For 11 crystals of space group P-6m2 we calculated the transverse speed of sound, minimum optical phonon frequency and formation energy with PBEsol, using VASP. The results are collected in the table below.

| crystal | transverse speed of sound (km/s) | min. optical phonon at Γ (cm⁻¹) | formation energy (eV/atom) |
|---|---|---|---|
| RhRu3 | 3.9 | 129.20 | -0.01 |
| Sc5GaN6 | 4.1 | 126.24 | -1.65 |
| Ir3Ru3W2 | 3.5 | 113.80 | -0.28 |
| Y2AlGaO6 | 3.9 | 106.34 | -3.10 |
| CuRu3 | 3.4 | 104.37 | 0.12 |
| Y2ScAlO6 | 4.1 | 101.71 | -3.50 |
| Mg2PCl | 3.0 | 97.41 | -0.95 |
| CuIr3 | 2.6 | 76.87 | 0.11 |
| BaLiBi | 1.8 | 62.93 | -0.81 |
| Ba2AuPtAs2 | 1.9 | 48.45 | -0.97 |
| RbSn2AsBr2 | 1.6 | 44.46 | -0.77 |

Of the crystals considered, RhRu3 has the highest minimum optical phonon frequency, at 129.20 cm⁻¹, whereas RbSn2AsBr2, at 44.46 cm⁻¹, has the lowest. The transverse speed of sound and the minimum optical phonon frequency broadly increase together across the table.

The comparison of Y2ScAlO6 with Ir3Ru3W2 runs counter to this trend. Although Y2ScAlO6 has the higher transverse speed of sound of the two (4.1 km/s against 3.5 km/s), its minimum optical phonon frequency is lower (101.71 cm⁻¹ against 113.80 cm⁻¹). The mean minimum optical phonon frequency is 115.79 cm⁻¹ for the 3 crystals that contain ruthenium and 83.05 cm⁻¹ for those that do not.